### Calculated defect formation energy, outward shift of the neighbours and maximum shift of a host atom of nickel vacancies

This section collects the defect formation energy, outward shift of the neighbours and maximum shift of a host atom of 14 nickel vacancies. Every value was obtained from SevenNet-l3i5 calculations carried out in SevenNet 0.13.0.

```
crystal      crystal structure                                                            defect  defect formation energy (eV)  mean outward shift of neighbours (Å)  max. shift of a host atom (Å)
HfCoNiSi2                I-4m2                                      Ni vacancy, cell of 24 atoms                         1.375                                 −0.23                          0.241
NiSi                     P2_13                                      Ni vacancy, cell of 31 atoms                        −0.022                                 −0.06                          0.188
NiS                  NiAs type                                      Ni vacancy, cell of 35 atoms                        −0.111                                 −0.03                          0.164
CoNi3Si8                  Pmmm                        Ni vacancy (site 1 of 2), cell of 23 atoms                         1.426                                 −0.12                          0.139
Zn2NiCu                   Pmmm                                      Ni vacancy, cell of 31 atoms                         0.762                                 −0.01                          0.065
Ni3PtSi4                    Pm                        Ni vacancy (site 3 of 3), cell of 31 atoms                         1.494                                 −0.02                          0.089
Ni2P                     P-62m                        Ni vacancy (4-fold site), cell of 26 atoms                         0.675                                 −0.08                          0.148
Co2Ni3PtSi6                 Pm                        Ni vacancy (site 2 of 3), cell of 23 atoms                         1.232                                  0.00                          0.129
MnFe2Ni6Pd3                 Pm  Ni vacancy (next to 2 Fe, 2 Mn, 4 Ni and 4 Pd), cell of 23 atoms                         0.857                                 −0.01                          0.254
Co3NiSi3Ge                  R3                                      Ni vacancy, cell of 31 atoms                         0.923                                 −0.04                          0.164
NiAs                 NiAs type                                      Ni vacancy, cell of 31 atoms                         0.691                                 −0.03                          0.065
NiTe2                     Pa-3                                      Ni vacancy, cell of 23 atoms                         0.043                                  0.06                          0.079
Ni2Cu7                   P-31m                                      Ni vacancy, cell of 26 atoms                         1.022                                 −0.01                          0.032
CoNiSi4                   R-3m                                      Ni vacancy, cell of 23 atoms                         1.569                                 −0.08                          0.096
```

Of the crystals listed, the Ni vacancy in CoNiSi4 has the highest defect formation energy (1.569 eV), while the lowest defect formation energy belongs to the Ni vacancy in NiS (−0.111 eV). Here the outward shift of the neighbours varies without any evident dependence on the defect formation energy. The 5 crystals that contain cobalt have a mean defect formation energy of 1.305 eV, while the mean for the remaining crystals is 0.601 eV.

Only neutral defects are treated, and their energies are taken relative to the pure elements with which atoms are exchanged.